**Band gaps calculated for crystals of space group Cm that contain carbon**

Calculations with PW91, run in SIESTA 5.4.2, gave the band gaps of 6 crystals of space group Cm that contain carbon, which are listed in the table. All structures used here had first been relaxed with PBEsol. The mean atomic mass was derived from the formula of each crystal rather than calculated.

| crystal | band gap (eV) | mean atomic mass (u) |
|---|---|---|
| Si3GeC4 | 2.340 | 26 |
| Si3SnC4 | 2.029 | 31 |
| Si3PbC4 | 1.535 | 42 |
| Si4Ge2Sn3C5 | 0.000 | 48 |
| SiSn2C3 | 0.000 | 50 |
| SiGe2C3 | 0.000 | 35 |

Along the series Si3GeC4 2.340 eV, Si3SnC4 2.029 eV, Si3PbC4 1.535 eV, in which one element moved down its group while the rest stayed the same, every step lowered the band gap. The band gap and the mean atomic mass mostly ran in opposite directions: crystals with a larger band gap generally showed a lower mean atomic mass. Si3PbC4 did not follow this tendency. Its band gap was larger than that of SiGe2C3 (1.535 eV against 0.000 eV), yet its mean atomic mass was higher, at 42 u against 35 u.